The following table brings together 7 point defects in crystals that contain strontium, with density of states near the Fermi level and outward shift of the neighbours for each, as calculated with PBEsol in the unnamed program.

```
crystal    crystal structure                                                               defect  DOS within 0.4 eV of the Fermi level (states/eV per atom)  mean outward shift of neighbours (Å)
SrCu2O3                 Cmmm                                         Sr vacancy, cell of 35 atoms                                                       0.31                                 0.142
Sr3Zn4Sb4               Immm                                         Zn vacancy, cell of 32 atoms                                                       0.33                                 0.022
SrAg2Si2              I4/mmm                                  Ag-on-Si antisite, cell of 25 atoms                                                       0.33                                 0.156
SrW4O12                Im-3m                                          W vacancy, cell of 33 atoms                                                       0.36                                 0.109
SrNiAgAs2              I-4m2  Ag vacancy, +2% biaxial strain in the (001) plane, cell of 24 atoms                                                       0.47                                -0.337
SrNi2Ge             P6_3/mmc                                         Sr vacancy, cell of 31 atoms                                                       0.62                                -0.002
SrRuO3                  Cmcm                                         Ru vacancy, cell of 29 atoms                                                       0.70                                 0.256
```

The highest density of states near the Fermi level in the table belongs to the Ru vacancy in SrRuO3, at 0.70 states/eV per atom, while the Sr vacancy in SrCu2O3 sits at the other end with 0.31 states/eV per atom. Knowing the outward shift of the neighbours of a crystal here says little about its density of states near the Fermi level, as the two do not follow each other in any clear way.